**Volume per atom, elastic constant C12, elastic constant C44 and Debye temperature across a set of crystals that contain oxygen**

Below, 11 crystals that contain oxygen are compared by their volume per atom, elastic constant C12, elastic constant C44 and Debye temperature, each calculated with r2SCAN as implemented in the unnamed code.

```
crystal           structure  volume per atom (Å³)  C12 (GPa)  C44 (GPa)  elastic Debye temperature (K)
MgZnSn2O6                R3                 11.35      141.9       53.5                            495
NbO                   Pm-3m                 12.51      108.4      124.9                            668
BPO4                    I-4                 10.51      −38.9       70.5                            723
GaBO3                  R-3c                  8.57      166.5       93.5                            785
PbTiO3     cubic perovskite                 12.19      129.2      108.6                            509
CdO             zinc blende                 16.31      104.0       28.8                            206
AlGaO3                  R32                  9.07      179.4      113.0                            785
Mg2ZnCdO4            P4/mmm                 10.63      119.3       96.0                            587
BaZrO3     cubic perovskite                 14.87       85.5       90.9                            542
AgPO3                 Fd-3m                  9.67      178.8      121.1                            627
K2TaVO6               Fm-3m                 11.75      112.5      120.7                            679
```

There is a general trend for the elastic constant C12 to be lower where the volume per atom is larger. PbTiO3 does not fit this tendency: its volume per atom is larger than that of BPO4 (12.19 Å³ against 10.51 Å³), yet its elastic constant C12 is higher (129.2 GPa against −38.9 GPa).